# Crystals of space group R3m that contain arsenic: calculated lattice parameter a and band gap

For 9 crystals of space group R3m that contain arsenic, the table lists the lattice parameter a and band gap as computed with SCAN. I ran all calculations in GPAW 26.7.0.

| crystal | a (Å) | band gap (eV) |
|---|---|---|
| KAsCO | 4.93 | 3.17 |
| GaInSbAs | 4.31 | 0.00 |
| Ga2BiAs | 4.23 | 0.00 |
| In2AsP | 4.23 | 0.39 |
| Ga2SbAs | 4.17 | 0.00 |
| AlGaSbAs | 4.16 | 0.71 |
| GaInAs2 | 4.16 | 0.00 |
| GaAlAs2 | 4.01 | 1.21 |
| Ga2AsP | 3.94 | 1.35 |

Of all entries, KAsCO has the largest lattice parameter a (4.93 Å) and Ga2AsP the smallest (3.94 Å). In these data, knowing the band gap of a crystal says little about its lattice parameter a.